## Mean nearest-neighbour distance and formation energy computed for crystals that contain aluminium

For this table I ran VASP with PBEsol on 15 crystals that contain aluminium and took their mean nearest-neighbour distance and formation energy from the output. The mean atomic mass is not something I calculated. It follows directly from the formula.

```
crystal       structure  mean nearest-neighbour distance (Å)  formation energy (eV/atom)  mean atomic mass (u)
CaScAl4            Pmma                                2.832                       -0.39                 32.16
AlInSe2          I4/mcm                                2.770                       -0.20                 74.94
Al5W3              Pmmm                                2.667                        0.03                 85.80
Al3CuPt4           P3m1                                2.546                       -0.56                115.60
AlRhIr             Pmmm                                2.504                        0.03                107.37
AlCoNiCu          I-4m2                                2.496                       -0.21                 52.04
Al3Ga2In2As7      I-4m2                                2.487                       -0.32                 69.61
Al8As7P            P3m1                                2.431                       -0.45                 48.21
Sc2AlGaP4          P3m1                                2.412                       -0.62                 38.81
Zr3AlN            Pm-3m                                2.394                       -0.98                 62.93
Al6GaP7             R3m                                2.366                       -0.55                 32.03
Lu2YAlO6         P4/mmm                                2.225                       -2.47                 56.18
Al3In3P2N4           Cm                                2.058                       -0.44                 45.28
LaSc5Al2O12          Cm                                1.924                       -3.42                 30.48
MgZrAl2O6          Pmma                                1.912                       -3.10                 26.55
```

I get the largest mean nearest-neighbour distance for CaScAl4 (2.832 Å) and the smallest mean nearest-neighbour distance for MgZrAl2O6 (1.912 Å). There is a loose tendency for crystals with a higher formation energy to have a larger mean nearest-neighbour distance too. Compare AlRhIr with CaScAl4. The formation energy of AlRhIr is 0.03 eV/atom, that of CaScAl4 -0.39 eV/atom, but the mean nearest-neighbour distance of AlRhIr, 2.504 Å, is smaller than that of CaScAl4, 2.832 Å.